**Minimum direct gaps across crystals that contain magnesium, calculated values**

The minimum direct gaps of 14 crystals that contain magnesium are tabulated below. I obtained them from calculations with HSE06@PBE, carried out in GPAW 26.7.0. The geometries come from an earlier relaxation with PBEsol. The mean atomic mass in the table is not a calculated result. It follows directly from the chemical formula.

```
crystal              minimum direct gap (eV)  mean atomic mass (u)
Mg3ZnF8 (Cmmm)                         8.423                    24
MgZnO2 (R-3m)                          4.844                    30
Mg2Sn3O8 (C2/m)                        4.218                    41
MgZn2S3 (I-4m2)                        3.652                    42
Mg4Te3Se (Pmm2)                        2.877                    70
CaMg2As2 (P-3m1)                       2.406                    48
Mg3Zn2S5 (Immm)                        2.357                    36
MgGeO2 (P3m1)                          2.116                    32
Mg3ZnCd4Te8 (I-4m2)                    2.022                   101
Mg3Zn2CdTe6 (P3m1)                     1.959                    90
Mg2CdHgTe4 (Cm)                        1.782                   109
MgPbSeS (P-6m2)                        1.479                    86
Mg2ZnCdSe4 (C2/m)                      1.286                    68
MgHg2S3 (P3m1)                         1.185                    87
```

I find the largest minimum direct gap for Mg3ZnF8, 8.423 eV, and the smallest minimum direct gap for MgHg2S3, 1.185 eV. I see a tendency for the minimum direct gap to run against the mean atomic mass: where the mean atomic mass is higher, the minimum direct gap is mostly smaller. Not every crystal fits. Compared with Mg2ZnCdSe4, Mg3ZnCd4Te8 has a higher mean atomic mass (101 u versus 68 u) but a larger minimum direct gap (2.022 eV versus 1.286 eV).